**Table of densities for crystals of space group P2_1/c**

I ran PBE calculations in VASP for 13 crystals of space group P2_1/c, and the table collects their densities. I took the mean atomic mass straight from the formula, not from the calculations.

```
crystal  mean atomic mass (u)  density (g/cm³)
Na                      22.99              1.0
Mg                      24.30              1.7
Si                      28.09              2.7
B                       10.81              2.8
ZnS                     48.72              3.8
BeCdS4                  41.61              3.9
TiO2                    26.62              4.4
La2O3                   65.16              4.7
ZrO2                    41.07              5.7
DyBe                    85.76              7.3
Ag                     107.87              9.9
HfO2                    70.16             10.0
TaBiO                  135.31             11.2
```

Of all entries, TaBiO has the highest density, at 11.2 g/cm³, and Na has the lowest, at 1.0 g/cm³. Sorting by density puts the crystals roughly, but not exactly, in order of rising mean atomic mass. One exception is B: its density is higher than that of Mg (2.8 g/cm³ against 1.7 g/cm³), yet its mean atomic mass is lower (10.81 u against 24.30 u). Mg is less dense than B even though its atoms are heavier. The reason is that they take up more room, with a volume per atom of 23.11 Å³ against 6.38 Å³. Density is mean atomic mass over volume per atom, so the larger volume outweighs the extra mass.